**Computed values of density of states near the Fermi level and Fermi velocity for crystals that contain silicon**

The table lists the density of states near the Fermi level and Fermi velocity of 7 crystals that contain silicon, calculated with HSE06 in the unnamed plane-wave code. All structures used here had first been relaxed with r2SCAN. Mean atomic masses are given by the formula of each crystal and are not calculated results.

```
crystal  structure  DOS within 0.2 eV of the Fermi level (states/eV per atom)  mean Fermi velocity (×10⁵ m/s)  mean atomic mass (u)
NiSi     rock salt                                                       0.49                           9.692                    43
NiSi      P6_3/mmc                                                       0.31                           9.461                    43
NiSi2     fluorite                                                       0.24                           7.685                    38
WSiC2          R3m                                                       0.31                           4.156                    59
MoSiC2         R3m                                                       0.26                           4.126                    37
NbSiC2         R3m                                                       0.35                           3.930                    36
VSiC2          R3m                                                       0.32                           3.691                    26
```

The highest Fermi velocity in the table belongs to NiSi (rock salt), the lowest Fermi velocity to VSiC2. Crystals with a higher mean atomic mass tend to have a higher Fermi velocity as well, though not without exception. The tendency does not hold for WSiC2 and NiSi (rock salt). Although WSiC2 has a higher mean atomic mass (59 u, compared with 43 u), its Fermi velocity is lower: 4.156 ×10⁵ m/s against 9.692 ×10⁵ m/s. Among the crystals, 4 contain carbon. Their Fermi velocities average 3.976 ×10⁵ m/s, those of the others 8.946 ×10⁵ m/s.